Ionisation energy, electron affinity and minimum direct gap across films that contain chlorine

I ran LDA calculations in CP2K for 12 films that contain chlorine, and the table collects the resulting ionisation energy, electron affinity and minimum direct gap. The atomic positions and cell shapes were taken from a prior PBEsol relaxation.

| crystal | crystal structure | film | ionisation energy (eV) | electron affinity (eV) | minimum direct gap (eV) |
|---|---|---|---|---|---|
| Si3SnCl(100) | – | 13 Å, H-capped, Cl at the surface | 6.0 | 5.2 | 0.83 |
| Al2Ga2P3Cl3(100) | – | 10 Å, P at the surface | 5.7 | 4.5 | 1.44 |
| Rb2TiCl6(111) | Fm-3m | 17.1 Å | 6.8 | 4.8 | 2.09 |
| KTlCl2(10-10) | P-3m1 | 11.2 Å | 6.3 | 2.9 | 3.44 |
| RbCl(001) | rock salt | 16.3 Å | 6.2 | 1.7 | 4.53 |
| CsHClF(010) | Ima2 | 3.4 Å | 6.5 | 1.7 | 4.83 |
| NaAgCl2(110) | P4/mmm | 8.3 Å | 5.3 | 4.2 | 2.58 |
| Cu2BrCl(010) | Pmc2_1 | 13.2 Å | 5.4 | 4.4 | 0.99 |
| Al2Ga2AsP2Cl3(100) | – | 10 Å, As at the surface | 5.5 | 4.3 | 1.47 |
| Ag5Br2Cl3(100) | Immm | 3.9 Å | 6.5 | 4.4 | 2.24 |
| Ca2SbCl(11-20) | P3m1 | 11.4 Å | 4.1 | 3.0 | 1.12 |
| K3Na2Cl5(010) | Immm | 9.1 Å | 6.5 | 1.7 | 4.78 |

Looking at the minimum direct gap, the range runs from 0.83 eV for Si3SnCl(100) up to 4.83 eV for CsHClF(010). In most cases, a crystal whose electron affinity is larger has a minimum direct gap that is smaller. The trend does not hold everywhere. Ag5Br2Cl3(100) has a larger electron affinity than Ca2SbCl(11-20) (4.4 eV vs. 3.0 eV), and still its minimum direct gap (2.24 eV) is larger than that of Ca2SbCl(11-20) (1.12 eV).